## A table of defect formation energy, maximum gap near the Fermi level and maximum shift of a host atom for point defects in crystals that contain tellurium

In the table that follows, each of 16 point defects in crystals that contain tellurium is listed with its defect formation energy, maximum gap near the Fermi level and maximum shift of a host atom, as calculated in VASP with PBE+D3(BJ).

<table>
<tr><th>crystal</th><th>crystal structure</th><th>defect</th><th>defect formation energy (eV)</th><th>max. gap near the Fermi level (eV)</th><th>max. shift of a host atom (Å)</th></tr>
<tr><td>ZnSnTeSe</td><td>R3m</td><td>Te-on-Sn antisite, cell of 28 atoms</td><td>1.210</td><td>0.203</td><td>0.944</td></tr>
<tr><td>GaInTeSe</td><td>R3m</td><td>Te vacancy, +1% biaxial strain in the (0001) plane, cell of 27 atoms</td><td>1.050</td><td>0.388</td><td>0.485</td></tr>
<tr><td>Sb4Te3Se3</td><td>P2/m</td><td>Te vacancy (3-fold site), cell of 29 atoms</td><td>1.510</td><td>0.249</td><td>0.425</td></tr>
<tr><td>BiSbTeSe2</td><td>R3m</td><td>Te vacancy, cell of 34 atoms</td><td>1.825</td><td>0.412</td><td>0.383</td></tr>
<tr><td>BiSb3Te3S3</td><td>Cm</td><td>Li interstitial, cell of 31 atoms</td><td>-0.875</td><td>0.395</td><td>0.379</td></tr>
<tr><td>ScSb3Te2Se4</td><td>R3m</td><td>Se vacancy (next to 3 Sb and 3 Sc), cell of 29 atoms</td><td>2.591</td><td>0.271</td><td>0.334</td></tr>
<tr><td>Sb2As2Te3Se3</td><td>R3m</td><td>Te vacancy (site 2 of 3), cell of 29 atoms</td><td>1.357</td><td>0.265</td><td>0.308</td></tr>
<tr><td>In4TeSe2S</td><td>P3m1</td><td>Se vacancy (site 2 of 2), cell of 31 atoms</td><td>2.336</td><td>0.208</td><td>0.262</td></tr>
<tr><td>W2TeSe3</td><td>P3m1</td><td>Te-on-W antisite (next to 6 Se), cell of 24 atoms</td><td>4.716</td><td>0.289</td><td>0.209</td></tr>
<tr><td>Sb4Te5Se</td><td>Pm</td><td>Sb vacancy (site 3 of 4), cell of 29 atoms</td><td>1.593</td><td>0.272</td><td>0.187</td></tr>
<tr><td>Bi2Te2Se</td><td>R-3m</td><td>Bi vacancy, cell of 34 atoms</td><td>2.702</td><td>0.384</td><td>0.120</td></tr>
<tr><td>Sb2TeSeS</td><td>R3m</td><td>Sb-on-S antisite, cell of 35 atoms</td><td>0.903</td><td>0.330</td><td>0.117</td></tr>
<tr><td>Bi2Sb2Te3Se3</td><td>R3m</td><td>Sb-on-Bi antisite (next to 3 Se and 3 Te), cell of 30 atoms</td><td>0.254</td><td>0.235</td><td>0.073</td></tr>
<tr><td>PbBi4Te7</td><td>P-3m1</td><td>Te-on-Bi antisite (site 2 of 2), cell of 36 atoms</td><td>1.286</td><td>0.247</td><td>0.069</td></tr>
<tr><td>Mo4TeSe4S3</td><td>Cm</td><td>Te-on-Se antisite (site 4 of 4), cell of 24 atoms</td><td>0.637</td><td>0.604</td><td>0.054</td></tr>
<tr><td>Mo2TeSe3</td><td>P3m1</td><td>H interstitial, cell of 25 atoms</td><td>1.010</td><td>0.371</td><td>0.041</td></tr>
</table>

The defect formation energy is highest for the Te-on-W antisite in W2TeSe3, at 4.716 eV, and lowest for the Li interstitial in BiSb3Te3S3, at -0.875 eV. In this set of crystals, knowing the defect formation energy tells us little about the maximum shift of a host atom.

All defects considered here are neutral, and their energies are given for atoms exchanged with the pure elements.